Calculated surface energy, band gap and ionisation energy of films that contain phosphorus

The 6 films that contain phosphorus in the table below were calculated with PBE in PySCF 2.15.1, and for each we give the surface energy, band gap and ionisation energy.

```
crystal,crystal structure,film,surface energy (J/m²),band gap (eV),ionisation energy (eV)
Al3AsP2(010),Imm2,5.9 Å,0.962,0.201,5.3
BP(110),zinc blende,11.3 Å,1.996,0.302,5.6
AlInP2(11-20),R3m,6.1 Å,0.755,0.633,5.6
In2AsP(11-20),P3m1,10.7 Å,0.432,0.960,5.2
In3AsP2(100),I-4m2,4.3 Å,0.433,1.654,5.3
Al2AsP(11-20),P3m1,7.9 Å,0.715,1.849,5.6
```

The band gap and the surface energy largely run against each other here: a larger band gap usually comes with a lower surface energy. Al2AsP(11-20) and In2AsP(11-20) run against this pattern. Al2AsP(11-20) has the larger band gap (1.849 eV vs. 0.960 eV), and still its surface energy, 0.715 J/m², is higher than the 0.432 J/m² found for In2AsP(11-20). The band gap is largest for Al2AsP(11-20) (1.849 eV) and smallest for Al3AsP2(010) (0.201 eV).